Minimum direct gaps across crystals that contain sulfur

We calculated the minimum direct gaps for 8 crystals that contain sulfur, using mBJ in VASP 6.6.1, and collected the results in the table that follows. The geometries used here come from an earlier relaxation with PBE+D3(BJ). Unlike the other columns, the mean atomic mass follows from the formula alone.

```
crystal,structure,minimum direct gap (eV),mean atomic mass (u)
HfS2,I-42d,2.954,80.87
HfPtS4,P2/m,1.501,83.64
Hf2SeS3,P3m1,2.041,88.69
W3MoS8,Pmm2,1.610,75.33
ZnS,zinc blende,3.756,48.72
HfS2,P6_3mc,2.600,80.87
ZnS,P6_3/mmc,3.102,48.72
W2MoSe3S3,Cm,1.588,88.52
```

On the whole, the higher the mean atomic mass, the smaller the minimum direct gap, as a rule rather than without fail. An exception is Hf2SeS3: its mean atomic mass is higher than that of HfPtS4 (88.69 u against 83.64 u), yet its minimum direct gap is larger (2.041 eV against 1.501 eV). If you run down the column, ZnS (zinc blende) has the largest minimum direct gap at 3.756 eV, and HfPtS4 has the smallest at 1.501 eV.